Values for band gap, electron affinity and ionisation energy of 9 films that contain oxygen come from PBEsol calculations run in GPAW.

| crystal | crystal structure | film | band gap (eV) | electron affinity (eV) | ionisation energy (eV) |
|---|---|---|---|---|---|
| HfO2(010) | P2_1/c | 10.4 Å | 1.89 | 1.76 | 3.6 |
| BaSrHf2O6(100) | I-42m | 8.7 Å | 3.57 | 2.32 | 5.9 |
| Na2TaNbO6(11-20) | R-3 | 5.5 Å | 3.44 | 2.60 | 6.0 |
| ZrO2(100) | – | 7 Å, O at the surface | 3.24 | 2.79 | 6.0 |
| Mg5Zn3Hg2O10(11-20) | – | 8 Å, Hg at the surface | 1.70 | 3.28 | 5.0 |
| Si2N2O(010) | Cmc2_1 | 11.0 Å | 3.15 | 3.46 | 6.6 |
| HfPbO3(001) | Pnma | 8.7 Å | 1.90 | 3.50 | 5.4 |
| Mg5Zn3Cu2O10(11-20) | – | 8 Å, Cu at the surface | 0.24 | 4.53 | 4.8 |
| ZrGeSeO3(001) | – | 10 Å, Se at the surface | 0.30 | 4.55 | 4.9 |

- BaSrHf2O6(100) tops the table in band gap with 3.57 eV, while Mg5Zn3Cu2O10(11-20) sits at the bottom with 0.24 eV.
- The band gap and the ionisation energy tend to move together: larger band gap, higher ionisation energy.
- BaSrHf2O6(100) breaks the pattern relative to Si2N2O(010), with a larger band gap (3.57 eV vs 3.15 eV) but a lower ionisation energy (5.9 eV vs 6.6 eV).